# Computed density and mean nearest-neighbour distance of crystals that contain hafnium

The table below lists the density and mean nearest-neighbour distance of 8 crystals that contain hafnium, calculated with PET-OMat-S+D3(BJ) in UPET. The mean atomic mass listed was obtained from the formula of each crystal.

```
crystal            density (g/cm³)  mean nearest-neighbour distance (Å)  mean atomic mass (u)
HfSnO4 (P2/c)                 8.17                                 2.05                  60.2
HfTiO4 (I4_1/a)               7.58                                 1.90                  48.4
HfTiO4 (I4_1md)               6.98                                 1.98                  48.4
HfSeS (Cm)                    6.96                                 2.57                  96.5
Zr2HfTiO8 (P-42m)             6.84                                 2.00                  44.7
HfSnSe3S (P3m1)               6.49                                 2.65                  94.4
HfTiGe2O8 (Pmm2)              6.15                                 1.89                  41.6
ZrHfSi2O8 (I-4m2)             5.75                                 1.72                  37.8
```

Of all entries, HfSnSe3S had the largest mean nearest-neighbour distance (2.65 Å) and ZrHfSi2O8 the smallest (1.72 Å). Crystals with a larger mean nearest-neighbour distance generally had a higher mean atomic mass as well. Against the tendency, Zr2HfTiO8 shows a larger mean nearest-neighbour distance than HfTiO4 (I4_1/a) (2.00 Å vs. 1.90 Å), while its mean atomic mass is lower (44.7 u vs. 48.4 u).